# Density and elastic constant C11 of crystals of space group P-3m1 that contain oxygen: calculated values

For 13 crystals of space group P-3m1 that contain oxygen, the density and elastic constant C11 given here were obtained from calculations with CHGNet 0.3.0, performed in the chgnet package. These calculations make no statement about whether the crystals can all be obtained, and certain of them are known only as computed structures.

```
crystal,density (g/cm³),C11 (GPa)
W2MoO9,5.9,302.0
Lu2O3,10.4,257.7
Gd2O3,8.3,238.0
La2O3,6.5,168.8
MnNi2O3,6.1,161.9
Sr2MnGeO6,5.0,155.7
Sr2MnSiO6,4.7,144.0
Li2SnO2,4.7,118.4
Sr2MnSnO6,5.1,102.2
Sr2MnPbO6,5.8,96.0
CsK2ScV2O8,3.4,94.3
Cs3ScV2O8,4.2,92.5
CsScMo2O8,3.2,56.2
```

Of all the entries, Lu2O3 shows the highest density (10.4 g/cm³), while CsScMo2O8 shows the lowest density (3.2 g/cm³). Crystals with a higher density generally have a higher elastic constant C11 as well, although the relation is not strict. A counterexample is provided by Sr2MnPbO6 and Sr2MnSiO6. With a density of 5.8 g/cm³, Sr2MnPbO6 exceeds the 4.7 g/cm³ of Sr2MnSiO6 in this respect, yet its elastic constant C11 is lower: 96.0 GPa, as opposed to 144.0 GPa for Sr2MnSiO6. In the series Sr2MnSiO6 4.7 g/cm³, Sr2MnGeO6 5.0 g/cm³, Sr2MnSnO6 5.1 g/cm³, Sr2MnPbO6 5.8 g/cm³, a single element is replaced by the next one down its group of the periodic table, and the density rises at each step. W2MoO9 and Sr2MnPbO6 have nearly the same density, 5.9 g/cm³ and 5.8 g/cm³, yet their elastic constants C11 differ clearly, at 302.0 GPa and 96.0 GPa.